Using VASP with PBE, we computed the elastic constant C11, minimum optical phonon frequency, shear modulus and elastic constant C44 of 12 crystals of space group R-3m. The table summarizes the results.

| crystal | C11 (GPa) | min. optical phonon at Γ (cm⁻¹) | shear modulus (GPa) | C44 (GPa) |
|---|---|---|---|---|
| RbNbN2 | 313.2 | -202.70 | 81.8 | 45.9 |
| Ti3PtS8 | 94.0 | -166.27 | 25.5 | 17.8 |
| ZrGeN2 | 298.7 | -159.56 | 94.1 | 72.1 |
| Zr3PtS8 | 81.2 | -106.48 | 22.4 | 16.3 |
| Hf3PtS8 | 88.5 | -77.96 | 25.3 | 18.8 |
| ScTlTe2 | 59.4 | 40.73 | 20.0 | 24.7 |
| CsK3Cl4 | 25.8 | 43.04 | 8.4 | 11.7 |
| RbLaCl4 | 37.5 | 47.28 | 9.7 | 11.5 |
| Hf5C2N3 | 500.7 | 71.83 | 185.5 | 197.0 |
| InAgO2 | 157.2 | 80.61 | 31.0 | 12.1 |
| Sc4AlN5 | 412.5 | 121.19 | 145.6 | 137.6 |
| Ti2Si | 113.7 | 241.69 | 33.3 | 89.0 |

On the whole, entries whose shear modulus is higher also show a higher elastic constant C11. ZrGeN2 runs against this trend: its shear modulus is higher than that of RbNbN2 (94.1 GPa against 81.8 GPa), yet its elastic constant C11, at 298.7 GPa, is lower than the 313.2 GPa of RbNbN2. Averaged over the 4 entries that contain nitrogen, the shear modulus is 126.8 GPa. For the rest it is 21.9 GPa. In this set, the shear modulus is highest for Hf5C2N3 (185.5 GPa) and lowest for CsK3Cl4 (8.4 GPa). Moving one element down its group does not shift the shear modulus consistently: Ti3PtS8 25.5 GPa, Zr3PtS8 22.4 GPa, Hf3PtS8 25.3 GPa. For the phonon table, negative values indicate imaginary frequencies, which tell us the structure is not stable in this arrangement.